Maximum zone-centre phonon frequency without LO shift and elastic constant C12 across crystals that contain nickel

For 17 crystals that contain nickel, the maximum zone-centre phonon frequency without LO shift and elastic constant C12 were computed at the PET-OMAD-S level with UPET. The table gives the results.

| crystal | structure | max. phonon at Γ, no LO shift (cm⁻¹) | C12 (GPa) |
|---|---|---|---|
| LuNiSb | half-Heusler | 183.94 | 58 |
| ScNiBi | half-Heusler | 227.55 | 51 |
| VGaNi2 | Heusler | 225.80 | 191 |
| Al2NiCu | Heusler | 306.45 | 131 |
| HfNi2 | cubic Laves | 348.99 | 130 |
| TiNiGe | half-Heusler | 286.11 | 98 |
| NiS | NiAs type | 285.19 | 128 |
| NiCu3 | P-6m2 | 277.91 | 144 |
| CaNi2P2 | I4/mmm | 372.56 | 58 |
| La2ZnNiSe6 | R-3 | 229.08 | 64 |
| NiPtRu2 | P-6m2 | 262.23 | 230 |
| NiIr3 | P-6m2 | 259.59 | 195 |
| ScNi2Sn | Heusler | 246.53 | 112 |
| NiCuSn | I4/mmm | 235.23 | 111 |
| Ni3Pb2Se2 | R-3m | 298.07 | 48 |
| Al3NiCu2 | P4/mmm | 345.99 | 128 |
| NiCu | P4/mmm | 286.34 | 93 |

The maximum zone-centre phonon frequency without LO shift is highest for CaNi2P2 at 372.56 cm⁻¹ and lowest for LuNiSb at 183.94 cm⁻¹. Sorting the crystals by elastic constant C12 gives no recognizable pattern in the maximum zone-centre phonon frequency without LO shift.